# Results on density of states near the Fermi level and mean nearest-neighbour distance for films that contain nickel

For 10 films that contain nickel, the density of states near the Fermi level and mean nearest-neighbour distance have been calculated with PBEsol, using the unnamed code. The results are collected in the table below.

| crystal | crystal structure | film | DOS within 0.2 eV of the Fermi level (states/eV per atom) | mean nearest-neighbour distance (Å) |
|---|---|---|---|---|
| Ni9Si16Sn2(311) | – | 15 Å, Sn at the surface | 0.197 | 2.2935 |
| Al6NiCuPt2(11-20) | P3m1 | 8.3 Å | 0.351 | 2.4568 |
| NiSi2(311) | – | 15 Å, Si at the surface | 0.208 | 2.2918 |
| Al4CoNiRu2(100) | I4/mmm | 8.3 Å | 0.765 | 2.4694 |
| ZnBe6Ni(11-20) | R-3m | 3.7 Å | 0.348 | 2.1695 |
| Al13Co6Ni3Ir6Si2(110) | – | 8 Å, Si at the surface | 0.505 | 2.3828 |
| Al13Co6Ni3Pt2Ir6(110) | – | 8 Å, Pt at the surface | 0.653 | 2.4388 |
| Ni2PtRu3(100) | Pmma | 7.4 Å | 1.704 | 2.4762 |
| Al2Ni9Si16(311) | – | 15 Å, Al at the surface | 0.326 | 2.2855 |
| Ni3Sn(10-10) | P6_3/mmc | 4.5 Å | 1.689 | 2.3842 |

The table shows a tendency for density of states near the Fermi level and mean nearest-neighbour distance to increase together, though not without exceptions. This does not hold for ZnBe6Ni(11-20) and Ni9Si16Sn2(311). The density of states near the Fermi level is 0.348 states/eV per atom for ZnBe6Ni(11-20) and 0.197 states/eV per atom for Ni9Si16Sn2(311), while the mean nearest-neighbour distance is 2.1695 Å and 2.2935 Å, so the mean nearest-neighbour distance of ZnBe6Ni(11-20) is smaller. Likewise, Ni3Sn(10-10) has a higher density of states near the Fermi level than Al6NiCuPt2(11-20) (1.689 states/eV per atom and 0.351 states/eV per atom, respectively), while the mean nearest-neighbour distance of Ni3Sn(10-10), 2.3842 Å, is smaller than the value of 2.4568 Å found for Al6NiCuPt2(11-20). Of the crystals in the table, Ni2PtRu3(100) has the largest mean nearest-neighbour distance, at 2.4762 Å, and ZnBe6Ni(11-20) the smallest, at 2.1695 Å.